Listed are 13 point defects in crystals that contain carbon with their density of states near the Fermi level and substitution energy, as calculated with r2SCAN in GPAW.

```
crystal	crystal structure	defect	DOS within 0.4 eV of the Fermi level (states/eV per atom)	substitution energy (eV)
Si5C	I-4m2	As-doped, cell of 30 atoms	0.12	-1.793
Si3Ge2C	P3m1	Sn-doped, cell of 24 atoms	0.13	1.173
Si3C	R3m	Mg-doped, cell of 28 atoms	0.13	-1.344
Y2H2C	P-3m1	Si-doped, cell of 30 atoms	0.18	1.035
W2MoC3	P-6m2	B-doped, cell of 24 atoms	0.22	0.843
Hf2TlC	P6_3/mmc	N-doped, cell of 32 atoms	0.25	-1.363
Hf3CN2	P-3m1	O-doped, cell of 24 atoms	0.26	-1.096
TiNbC2	R-3m	B-doped, cell of 28 atoms	0.30	0.559
TiMoC2	R-3m	Pb-doped, cell of 28 atoms	0.32	6.780
VSiC2	P3m1	Bi-doped, cell of 48 atoms	0.36	3.996
Nb2MoCN2	P-6m2	Ru-doped, cell of 24 atoms	0.37	2.956
Nb2CS	P6_3/mmc	Te-doped, cell of 32 atoms	0.43	2.710
Nb2VCN2	P-6m2	Bi-doped, cell of 24 atoms	0.45	7.303
```

The highest density of states near the Fermi level is found for Bi-doped Nb2VCN2 and the lowest density of states near the Fermi level for As-doped Si5C, at 0.45 states/eV per atom and 0.12 states/eV per atom. The substitution energy and the density of states near the Fermi level largely follow each other: a higher substitution energy usually comes with a higher density of states near the Fermi level. Sn-doped Si3Ge2C departs from this. Its substitution energy is higher than that of O-doped Hf3CN2 (1.173 eV against -1.096 eV), yet its density of states near the Fermi level is lower (0.13 states/eV per atom against 0.26 states/eV per atom). The defects carry no charge, and atoms added or removed are taken from or given to the pure elements.